This table holds calculated elastic constant C13, isotopically pure lattice thermal conductivity at 300 K, transverse speed of sound and density for 8 crystals of space group I-4m2. The method is PBEsol, and the program is VASP.

| crystal | C13 (GPa) | lattice thermal conductivity at 300 K, single isotopes (W/(m K)) | transverse speed of sound (km/s) | density (g/cm³) |
|---|---|---|---|---|
| GaB2P3 | 76 | 86.1 | 5.280 | 3.62 |
| Al2GaN3 | 155 | 122.4 | 5.182 | 4.26 |
| AlGa2As2P | 54 | 36.3 | 3.188 | 4.40 |
| AlIn2AsP2 | 54 | 18.1 | 2.740 | 4.46 |
| Zn3SeS2 | 61 | 18.3 | 2.632 | 4.64 |
| MgZn2Te3 | 37 | 11.2 | 1.917 | 5.01 |
| In3SbP2 | 45 | 12.3 | 2.249 | 5.17 |
| Ga2InBi2As | 36 | 2.5 | 1.664 | 6.80 |

The density ranges from 3.62 g/cm³ for GaB2P3 up to 6.80 g/cm³ for Ga2InBi2As. Crystals with a higher density mostly have a lower transverse speed of sound. In3SbP2 and MgZn2Te3 go against this. In3SbP2 has the higher density, 5.17 g/cm³ to 5.01 g/cm³, while its transverse speed of sound of 2.249 km/s is higher than the 1.917 km/s of MgZn2Te3. Mean density: 5.48 g/cm³ for the 3 crystals that contain indium, 4.39 g/cm³ for all others.